For 9 crystals of space group P-1 that contain oxygen, the effective electron mass and formation energy were calculated with r2SCAN. The program used was GPAW 26.7.0. The table below shows the results.

```
crystal     electron mass (mₑ)  formation energy (eV/atom)
Rb4GeO4                  0.405                       -1.76
Zn2PHO5                  0.421                       -1.88
SiGe2SnO8                0.283                       -2.02
MgGe2O5                  0.336                       -2.11
Rb4SiO4                  0.452                       -2.12
BaGe2O5                  0.332                       -2.15
HfSiGePbO8               0.358                       -2.19
Si2GeSnO8                0.344                       -2.25
HfSi2GeO8                0.512                       -2.68
```

For these crystals, the effective electron mass and the formation energy are not related in any obvious way. HfSi2GeO8 has the largest effective electron mass, 0.512 mₑ. SiGe2SnO8 has the smallest, 0.283 mₑ.